**Table of point defects in crystals that contain vanadium with their maximum shift of a host atom, outward shift of the neighbours and defect formation energy**

For 10 point defects in crystals that contain vanadium, the table gives the maximum shift of a host atom, outward shift of the neighbours and defect formation energy that r2SCAN calculations in VASP yield.

| crystal | crystal structure | defect | max. shift of a host atom (Å) | mean outward shift of neighbours (Å) | defect formation energy (eV) |
|---|---|---|---|---|---|
| V3Si | Pm-3n | V vacancy, cell of 31 atoms | 0.2 | 0.011 | 1.61 |
| V2SiS2N2 | P-6m2 | Si-on-S antisite, cell of 28 atoms | 0.1 | -0.006 | 3.14 |
| Li6VCl8 | Fm-3m | Cl vacancy (5-fold site), cell of 29 atoms | 0.2 | 0.024 | 4.48 |
| VIr3 | I4/mmm | V-on-Ir antisite (site 1 of 2), cell of 32 atoms | 0.1 | -0.010 | 1.45 |
| V2RuMo | Heusler | Mo vacancy, cell of 31 atoms | 0.1 | -0.051 | 2.37 |
| Ta2VC3 | P-3m1 | V-on-Ta antisite, cell of 24 atoms | 0.1 | -0.032 | 0.26 |
| TaVN2 | P-6 | Ta-on-V antisite (site 1 of 3), cell of 36 atoms | 0.0 | 0.040 | -0.30 |
| VSiC2 | P3m1 | Si vacancy (site 1 of 2), cell of 31 atoms | 0.2 | 0.240 | 6.18 |
| YVO4 | I4_1/amd | V vacancy, cell of 35 atoms | 1.7 | -0.450 | 13.35 |
| V2AlC | P6_3/mmc | Al vacancy, cell of 31 atoms | 0.1 | -0.012 | 3.16 |

Crystals with a larger maximum shift of a host atom mostly have a higher defect formation energy as well. The V vacancy in V3Si runs against this tendency: its maximum shift of a host atom is larger than that of the Al vacancy in V2AlC (0.2 Å against 0.1 Å), yet its defect formation energy is lower (1.61 eV against 3.16 eV). Neutral defects are considered throughout, and the energies use the pure elements as the reservoir for exchanged atoms.